Each row of the table is one of 8 point defects in crystals that contain calcium, and the columns give the substitution energy, change in volume per atom and distance to the site's neighbours. These values were obtained by calculation with PBE in GPAW.

```json
[
  {"crystal": "Ca3TeC", "crystal structure": "Pm-3m", "defect": "I-doped, cell of 35 atoms", "substitution energy (eV)": 1.1, "change in volume (%)": 0.5, "mean distance to neighbours (Å)": 3.6377},
  {"crystal": "Ca2Ge", "crystal structure": "I4/mmm", "defect": "La-doped, +1.5% biaxial strain in the (001) plane, cell of 24 atoms", "substitution energy (eV)": 0.2, "change in volume (%)": 0.1, "mean distance to neighbours (Å)": 3.1252},
  {"crystal": "CaBe2Ge2", "crystal structure": "P4/nmm", "defect": "Zr-doped, cell of 40 atoms", "substitution energy (eV)": 1.0, "change in volume (%)": -1.4, "mean distance to neighbours (Å)": 3.0808},
  {"crystal": "Ca3Ag3BiP2", "crystal structure": "P-6", "defect": "Ge-doped, cell of 27 atoms", "substitution energy (eV)": 1.2, "change in volume (%)": 1.0, "mean distance to neighbours (Å)": 2.9581},
  {"crystal": "CaCuP", "crystal structure": "P6_3/mmc", "defect": "Pb-doped, cell of 24 atoms", "substitution energy (eV)": 2.7, "change in volume (%)": 5.8, "mean distance to neighbours (Å)": 2.6720},
  {"crystal": "Ca2ZnGe3H2", "crystal structure": "Pm", "defect": "Rb-doped, cell of 32 atoms", "substitution energy (eV)": 1.8, "change in volume (%)": 3.9, "mean distance to neighbours (Å)": 2.6613},
  {"crystal": "CaAl2Si2", "crystal structure": "P-3m1", "defect": "Zn-doped, cell of 30 atoms", "substitution energy (eV)": 0.4, "change in volume (%)": 0.0, "mean distance to neighbours (Å)": 2.5493},
  {"crystal": "CaPdBr6", "crystal structure": "R-3", "defect": "Pt-doped, cell of 32 atoms", "substitution energy (eV)": -0.3, "change in volume (%)": 0.2, "mean distance to neighbours (Å)": 2.5115}
]
```

There is a tendency here, though not a strict law. A higher substitution energy generally goes with a larger change in volume per atom. Not every pair follows this rule. Zr-doped CaBe2Ge2 has a higher substitution energy than Pt-doped CaPdBr6 (1.0 eV against -0.3 eV), yet its change in volume per atom is smaller: -1.4 % against 0.2 %. Scanning the substitution energy column, you will find the largest value for Pb-doped CaCuP, at 2.7 eV, and the smallest for Pt-doped CaPdBr6, at -0.3 eV. The defects here are neutral, and their energies are for atoms exchanged with the pure elements.